## Calculated densities of states near the Fermi level of crystals of space group R-3m

This page gathers densities of states near the Fermi level for 13 crystals of space group R-3m. None of these numbers are measured. They come from revPBE calculations run in SIESTA. The crystal structures had been relaxed with PBE before these calculations. The mean atomic mass does not come out of the calculations but follows from the chemical formula.

```
crystal,mean atomic mass (u),DOS within 0.2 eV of the Fermi level (states/eV per atom)
Co2NiCu,60,1.01
VMnN2,33,0.64
Al4CuRu,45,0.38
TiW4,157,0.46
Cu3Rh3Sn2,92,0.64
Ni2Cu3Rh3,77,1.39
ZrTiGe2,71,0.26
LiNiO2,24,0.61
Al2Cu3Rh3,69,0.73
FeCo2Ni,58,1.15
VAuO2,70,0.45
CoAg,83,0.97
LiMnO2,23,0.68
```

Ni2Cu3Rh3 comes out on top in density of states near the Fermi level, at 1.39 states/eV per atom, while ZrTiGe2 sits at the bottom with 0.26 states/eV per atom. In this table there is no clear relation between density of states near the Fermi level and mean atomic mass. Crystals that contain nickel (4 of them) have a mean density of states near the Fermi level of 1.04 states/eV per atom, whereas the other crystals average 0.58 states/eV per atom.